Crystals of space group P-3m1, calculated lattice parameter c, mean nearest-neighbour distance and density

The lattice parameter c, mean nearest-neighbour distance and density of 6 crystals of space group P-3m1 were calculated with r2SCAN+D3(BJ) in the unnamed plane-wave code and are listed below.

| crystal | c (Å) | mean nearest-neighbour distance (Å) | density (g/cm³) |
|---|---|---|---|
| ZrSi3S8 | 5.834 | 2.3527 | 3.089 |
| Zr3SiS8 | 5.786 | 2.4339 | 3.567 |
| La2S3 | 7.090 | 2.8703 | 4.697 |
| La2Se3 | 7.409 | 2.9885 | 5.727 |
| Hf2TeS3 | 6.323 | 2.5989 | 6.432 |
| La2O3 | 6.084 | 2.4319 | 6.655 |

The mean nearest-neighbour distance is largest for La2Se3 (2.9885 Å) and smallest for ZrSi3S8 (2.3527 Å). Crystals with a larger mean nearest-neighbour distance mostly have a larger lattice parameter c as well.

An exception: the mean nearest-neighbour distance of Zr3SiS8 is larger than that of ZrSi3S8 (2.4339 Å against 2.3527 Å), but its lattice parameter c is smaller (5.786 Å against 5.834 Å). The mean nearest-neighbour distance rises step by step along La2O3 2.4319 Å, La2S3 2.8703 Å, La2Se3 2.9885 Å, where one element is replaced by the next in its group.